**Table: elastic constant C12, lattice parameter a and effective hole mass for crystals with the fluorite structure**

Here are the calculated elastic constant C12, lattice parameter a and effective hole mass for 9 crystals with the fluorite structure, obtained with PBEsol in VASP 6.6.1. The mean atomic mass is not an output of the calculations but is fixed by the formula.

```
crystal	C12 (GPa)	mean atomic mass (u)	a (Å)	hole mass (mₑ)
CeO2	110.47	57.4	5.40	1.35
HfO2	110.45	70.2	5.02	0.71
ZrO2	107.23	41.1	5.07	0.70
TiO2	89.43	26.6	4.78	0.57
HgF2	77.44	79.5	5.55	2.46
CdF2	73.41	50.1	5.40	2.74
SrF2	47.76	41.9	5.77	2.11
PbCl2	28.16	92.7	6.92	1.32
SrCl2	20.88	52.8	6.92	1.01
```

The elastic constant C12 ranges from 20.88 GPa for SrCl2 to 110.47 GPa for CeO2. As a tendency, a larger lattice parameter a goes with a lower elastic constant C12. An exception is CeO2: its lattice parameter a is larger than that of TiO2 (5.40 Å against 4.78 Å), yet its elastic constant C12 is higher (110.47 GPa against 89.43 GPa). For the 4 crystals that contain oxygen, the elastic constant C12 averages 104.40 GPa. The remaining crystals average 49.53 GPa. With one element replaced by the next down its group, the elastic constant C12 rises throughout: TiO2 89.43 GPa, ZrO2 107.23 GPa, HfO2 110.45 GPa.